Computed maximum atomic spin moment, maximum shift of a host atom and gap between filled and empty levels for point defects in crystals that contain lithium

Below are the maximum atomic spin moment, maximum shift of a host atom and gap between filled and empty levels for 9 point defects in crystals that contain lithium. I computed every value with r2SCAN in the unnamed plane-wave code.

```
crystal     crystal structure                                      defect  max. spin moment of an atom (μB)  max. shift of a host atom (Å)  gap between filled and empty levels (eV)
BaLiF3       cubic perovskite                Ba vacancy, cell of 39 atoms                               0.1                          0.122                                      0.00
LiCoO2                   R-3m                Co vacancy, cell of 27 atoms                               0.3                          0.179                                      0.27
LiAlO2               P4_12_12                Al vacancy, cell of 31 atoms                               0.6                          0.283                                      0.72
Li6PBrO5                F-43m                 P vacancy, cell of 51 atoms                               1.1                          0.119                                      0.00
Li2CuWMoO8                 P1  Li vacancy (site 1 of 2), cell of 25 atoms                               0.7                          0.135                                      0.02
NaLiTaNbO6                 R3                Ta vacancy, cell of 39 atoms                               1.0                          0.446                                      0.00
Li2SiO3                Cmc2_1                Li vacancy, cell of 47 atoms                               0.2                          0.197                                      0.00
LiNO3                    R-3c            N interstitial, cell of 31 atoms                               0.2                          1.087                                      1.17
Li2PNO2                Cmc2_1            N interstitial, cell of 49 atoms                               0.2                          0.781                                      1.52
```

The gap between filled and empty levels and the maximum shift of a host atom tend to rise together in this table, although a few rows break the pattern. One exception is the Co vacancy in LiCoO2: its gap between filled and empty levels is larger than that of the Ta vacancy in NaLiTaNbO6 (0.27 eV against 0.00 eV), yet its maximum shift of a host atom is smaller (0.179 Å against 0.446 Å).